Calculations with PET-MAD-S 1.6 in UPET 0.3.1 were carried out for 12 crystals of four elements. The table lists the resulting elastic constant C33, elastic constant C44 and density. No calculation was needed for the mean atomic mass, which followed from the formula.

| crystal | C33 (GPa) | mean atomic mass (u) | C44 (GPa) | density (g/cm³) |
|---|---|---|---|---|
| Ga2InBi2P (I-4m2) | 66.99 | 117 | 30.14 | 6.553 |
| Ba2Ag2SeC (P-6m2) | 40.45 | 97 | 17.11 | 6.296 |
| Ba4CdHgSn2 (R-3m) | 57.73 | 137 | 15.72 | 6.055 |
| Zn5HgTe5Se (P3m1) | 96.22 | 104 | 18.95 | 6.014 |
| Zn4Te2SeS (P3m1) | 109.40 | 78 | 24.57 | 5.260 |
| BaMoGeO6 (P312) | 109.37 | 45 | 31.72 | 5.121 |
| Y2Sc5GaN8 (P4/mmm) | 381.29 | 37 | 136.82 | 5.036 |
| ZnCdSeS (P3m1) | 108.56 | 72 | 17.22 | 4.986 |
| MgCu2GeSe4 (I-42m) | 75.13 | 67 | 32.23 | 4.938 |
| Al2GaInSb4 (R3m) | 93.75 | 91 | 21.48 | 4.910 |
| MgSn3C4N8 (R-3m) | 175.86 | 34 | 16.84 | 3.784 |
| AlB3AsP3 (P3m1) | 334.53 | 28 | 74.55 | 3.343 |

Crystals with a higher elastic constant C33 generally had a lower mean atomic mass. Against the tendency, Ga2InBi2P shows a higher elastic constant C33 than Ba2Ag2SeC (66.99 GPa vs. 40.45 GPa), while its mean atomic mass is higher (117 u vs. 97 u). The highest elastic constant C33 in the table belonged to Y2Sc5GaN8, at 381.29 GPa, and the lowest to Ba2Ag2SeC, at 40.45 GPa.